Calculated values of the densities of states near the Fermi level follow for 13 crystals of space group C2/m that contain selenium. The method is LDA, and the program is SIESTA 5.4.2. The structures used here are those relaxed with PBE+D3(BJ). The column of mean atomic mass is derived from the formula and is not a result of the calculations.

\begin{tabular}{lrr}
\hline
crystal & DOS within 0.2 eV of the Fermi level (states/eV per atom) & mean atomic mass (u) \\
\hline
Ta2PdSe4S2 & 0.196 & 94.3 \\
TiTaSe2S2 & 0.426 & 75.1 \\
HfSnSe4 & 0.254 & 102.2 \\
Hf3Te2Se2S2 & 0.162 & 112.5 \\
HfSnSe2S2 & 0.192 & 86.5 \\
Hf2VSe6 & 0.554 & 98.0 \\
HfTaSe4 & 0.358 & 112.6 \\
NbSn2Se6 & 0.279 & 89.4 \\
PtSnSe4 & 0.149 & 104.9 \\
Ta2PdSe2S4 & 0.185 & 83.8 \\
HfTiSe4 & 0.208 & 90.4 \\
Ta2SnSe6 & 0.339 & 106.0 \\
ZrHf2Te2Se4 & 0.181 & 113.3 \\
\hline
\end{tabular}

Sorting by the density of states near the Fermi level does not give any clear pattern in the mean atomic mass. Highest value of density of states near the Fermi level: Hf2VSe6, 0.554 states/eV per atom. Lowest value: PtSnSe4, 0.149 states/eV per atom.